**Density, formation energy and volume per atom of crystals of space group P-6m2**

The density, formation energy and volume per atom of 7 crystals of space group P-6m2, calculated at the optB88-vdW level with SIESTA 5.4.2, are listed in the table.

| crystal | density (g/cm³) | formation energy (eV/atom) | volume per atom (Å³) |
|---|---|---|---|
| WMoO4 | 8.3 | -2.1817 | 11.463 |
| WMoS4 | 6.1 | -1.1816 | 18.436 |
| TaMo3S8 | 5.4 | -1.2538 | 18.655 |
| InAg9Bi2 | 9.9 | 0.1623 | 21.059 |
| WMoSe4 | 7.7 | -0.6178 | 21.378 |
| LaAlSi | 4.6 | -0.6727 | 23.332 |
| SrAlSi | 3.1 | -0.5370 | 25.090 |

The upper end of the formation energy range is occupied by InAg9Bi2 (0.1623 eV/atom) and the lower end by WMoO4 (-2.1817 eV/atom). A larger volume per atom is generally accompanied by a higher formation energy, although the trend is not strict. An exception is provided by LaAlSi and InAg9Bi2: LaAlSi has the larger volume per atom (23.332 Å³ against 21.059 Å³), yet its formation energy is lower (-0.6727 eV/atom against 0.1623 eV/atom). The series WMoO4 -2.1817 eV/atom, WMoS4 -1.1816 eV/atom, WMoSe4 -0.6178 eV/atom shows the formation energy growing at each step as one element is replaced by the next heavier member of its group. For the 4 crystals that contain molybdenum, the formation energy averages -1.3087 eV/atom, against -0.3491 eV/atom for all other entries.